Calculations with WC in SIESTA 5.4.2 provided the minimum direct gaps of the 7 crystals that contain oxygen collected in the following table. Prior to these calculations, the structures were relaxed with HSE06. Unlike the other quantities, the mean atomic mass is determined by the formula alone and was not calculated.

```
crystal    structure  mean atomic mass (u)  minimum direct gap (eV)
TaNO          P2_1/c                  70.3                      2.1
Ba3Lu2O6      I4/mmm                  78.0                      2.4
NbAlO4          C2/m                  30.6                      3.8
CaZrAl2O6        R32                  28.1                      3.8
SrWO4         I4_1/a                  55.9                      4.4
Ba2TaBiO6       C2/m                  76.1                      2.5
Ba2ZrO4       I4/mmm                  61.4                      3.2
```

The values of the minimum direct gap span the interval between 2.1 eV, found for TaNO, and 4.4 eV, found for SrWO4. A larger minimum direct gap is, for the most part, accompanied by a lower mean atomic mass. A counterexample is provided by SrWO4 and CaZrAl2O6. With a minimum direct gap of 4.4 eV, SrWO4 exceeds the 3.8 eV of CaZrAl2O6 in this respect, yet its mean atomic mass is higher: 55.9 u, as opposed to 28.1 u for CaZrAl2O6. Taken as a group, the 3 crystals that contain barium reach a mean minimum direct gap of 2.7 eV. The mean for the rest of the table is 3.5 eV.